**Calculated effective hole mass, effective electron mass, density and formation energy for crystals of space group R3m that contain carbon**

Here, 7 crystals of space group R3m that contain carbon are listed with their effective hole mass, effective electron mass, density and formation energy. Each value was computed with r2SCAN in the unnamed plane-wave code.

```
crystal      hole mass (mₑ)  electron mass (mₑ)  density (g/cm³)  formation energy (eV/atom)
SnC                   0.232                 0.1            6.754                        0.70
Si7SnC8               0.608                 0.4            3.880                       -0.14
Si4PbC5               0.618                 0.4            5.368                        0.17
Cu4SeC4S3N4           0.658                 2.2            3.151                        0.13
ZrSiC2                0.806                 0.5            4.457                       -0.10
TiZnSeC               0.822                 1.0            4.780                       -0.14
LiCSN                 1.399                 1.2            1.322                       -0.45
```

In most cases, a higher density goes with a smaller effective electron mass. The trend does not hold for TiZnSeC and Si7SnC8. TiZnSeC has a density of 4.780 g/cm³, while Si7SnC8 has 3.880 g/cm³. However, TiZnSeC has an effective electron mass of 1.0 mₑ, which is larger than the 0.4 mₑ of Si7SnC8.